## Maximum atomic spin moment, volume per atom and formation energy of crystals that contain iron

The calculations cover 12 crystals that contain iron. They were run with LDA in CP2K 2026.2. The table collects the resulting maximum atomic spin moment, volume per atom and formation energy. Unlike the other columns, the mean atomic mass is not computed. It is taken from the formula.

```
crystal            mean atomic mass (u)  max. spin moment of an atom (μB)  volume per atom (Å³)  formation energy (eV/atom)
FeSiGeO6 (P2)                      28.1                             3.124                  15.6                      -1.894
InFeH2O4 (Amm2)                    29.6                             3.916                   9.5                      -1.516
ZnFeO2 (P4/mmm)                    38.3                             3.704                   9.4                      -1.265
FeSi (P6/mmm)                      42.0                             1.206                  12.4                      -0.352
FeCo2Ni (P4/mmm)                   58.1                             2.708                  10.3                       0.002
ScFeBi2O6 (R3)                     61.5                             4.075                  12.6                      -1.958
FeSe2 (P6_3/mmc)                   71.3                             2.036                  17.9                      -0.235
FeSn (P6/mmm)                      87.3                             1.989                  16.8                       0.042
Fe2CoSn3 (Cmmm)                    87.8                             1.629                  16.4                       0.037
FeSb (NiAs type)                   88.8                             1.478                  16.6                       0.064
FeCoSb4 (Fdd2)                    100.3                             0.925                  19.4                      -0.067
TlFe3Te3 (P6_3/m)                 107.8                             2.187                  21.4                      -0.091
```

The maximum atomic spin moment is largest for ScFeBi2O6 (4.075 μB). It is smallest for FeCoSb4 (0.925 μB). The maximum atomic spin moment and the formation energy tend to move in opposite directions. A larger maximum atomic spin moment mostly comes with a lower formation energy.

One exception is FeCo2Ni against FeSi. FeCo2Ni has the larger maximum atomic spin moment (2.708 μB against 1.206 μB). Yet its formation energy is higher: 0.002 eV/atom against -0.352 eV/atom. The 4 crystals that contain oxygen have a mean maximum atomic spin moment of 3.705 μB. The others have a mean of 1.770 μB.

LDA usually gives volumes slightly smaller than measured. Densities therefore come out slightly too high.